### Worked example: Young's modulus, refractive index and mean nearest-neighbour distance of crystals that contain rubidium

The values in the table are not measured but calculated: Young's modulus, refractive index and mean nearest-neighbour distance for 12 crystals that contain rubidium, obtained with r2SCAN in the unnamed code.

| crystal | Young's modulus (GPa) | long-wavelength refractive index | mean nearest-neighbour distance (Å) |
|---|---|---|---|
| Cs3RbH4 (Pm-3m) | 17 | 1.677 | 3.152 |
| CsRbSnCl6 (F-43m) | 18 | 1.653 | 2.720 |
| CsRb3H4 (Pm-3m) | 19 | 1.643 | 3.060 |
| Rb2SnCl6 (Fm-3m) | 20 | 1.654 | 2.704 |
| CsRbPb2Cl6 (Pmn2_1) | 22 | 1.797 | 2.953 |
| Cs3RbF4 (Pm-3m) | 29 | 1.490 | 2.967 |
| CsRb3F4 (Pm-3m) | 33 | 1.450 | 2.874 |
| RbF (rock salt) | 37 | 1.427 | 2.818 |
| ThRb2F6 (P-62m) | 54 | 1.513 | 2.444 |
| RbCdF3 (cubic perovskite) | 70 | 1.517 | 2.391 |
| Rb2KTa2NbO9 (P3m1) | 90 | 2.200 | 2.095 |
| Rb2KTa3O9 (P3m1) | 119 | 2.199 | 2.115 |

The Young's modulus ranges from 17 GPa for Cs3RbH4 up to 119 GPa for Rb2KTa3O9. Here the mean nearest-neighbour distance and the Young's modulus tend to move in opposite directions. A case that runs against it is Cs3RbF4, whose mean nearest-neighbour distance of 2.967 Å exceeds the 2.720 Å of CsRbSnCl6, while its Young's modulus of 29 GPa is higher than the value for CsRbSnCl6, 18 GPa. Of the crystals in the table, 6 contain caesium. Their mean Young's modulus is 23 GPa, compared with 65 GPa for all the others.